We calculated the elastic constant C13, density, elastic constant C33 and minimum optical phonon frequency of 15 crystals of space group P6_3/mmc with PET-MAD-S 1.6, using UPET, and list them in the following table.

```
crystal,C13 (GPa),density (g/cm³),C33 (GPa),min. optical phonon at Γ (cm⁻¹)
Li2MgSn,-0.17,3.015,61.0,22.62
K2LiAs,9.52,2.235,17.8,55.37
BaZrS3,12.99,4.186,119.0,-50.09
NaAuAs,14.14,6.907,34.1,23.38
BaZrTe3,17.38,5.841,64.3,-45.95
NaIn2,18.58,5.343,39.4,53.12
AlInS3,46.94,3.825,163.8,-70.54
CuAu2Sn3,54.14,10.484,150.0,27.52
CaCuN,60.64,4.865,173.6,119.97
Ti3AlB2,80.26,3.854,180.1,69.28
Ti3AlSi2,95.07,3.691,160.0,77.60
ZrHfN2,121.93,10.362,411.6,85.89
Nb2BP,134.36,6.668,364.2,118.81
Ta4SiC3,182.97,13.283,354.3,44.83
RuWN2,254.09,13.044,435.7,60.86
```

The elastic constant C33 is usually higher where the elastic constant C13 is higher. The trend does not hold for NaIn2 and BaZrS3, among others: NaIn2 has the higher elastic constant C13 of the two (18.58 GPa against 12.99 GPa) but a lower elastic constant C33 (39.4 GPa against 119.0 GPa). A further departure occurs for NaAuAs and Li2MgSn: although NaAuAs has a higher elastic constant C13 (14.14 GPa versus -0.17 GPa), its elastic constant C33 (34.1 GPa) is lower than that of Li2MgSn (61.0 GPa). Of all entries, RuWN2 has the highest elastic constant C13, at 254.09 GPa, and Li2MgSn the lowest elastic constant C13, at -0.17 GPa.

The phonon frequencies in the table include negative values. These stand for imaginary frequencies, which show that the structure is not stable in this form.